Debye temperature, longitudinal speed of sound and lattice parameter a of crystals of space group I-4 that contain arsenic

SevenNet was used to calculate the Debye temperature, longitudinal speed of sound and lattice parameter a of 7 crystals of space group I-4 that contain arsenic with SevenNet-l3i5, and the results were entered in the table.

```
crystal,elastic Debye temperature (K),longitudinal speed of sound (km/s),a (Å)
MgBeGe2As4,251,4.388,5.67
MgBeSi2As4,308,5.110,5.61
ZnCdSi2As4,252,4.383,5.81
MgBePb2As4,162,3.399,5.87
Mg2HfSiAs4,190,3.968,5.97
Ga4SbAsP2,305,4.723,5.74
MgCdPb2As4,160,3.383,6.24
```

The crystals with the larger lattice parameter a generally had the lower longitudinal speed of sound. An exception was Mg2HfSiAs4: its lattice parameter a of 5.97 Å was larger than the 5.87 Å of MgBePb2As4, yet its longitudinal speed of sound, 3.968 km/s, was higher than that of MgBePb2As4, 3.399 km/s. The lattice parameter a ranged from 5.61 Å for MgBeSi2As4 to 6.24 Å for MgCdPb2As4.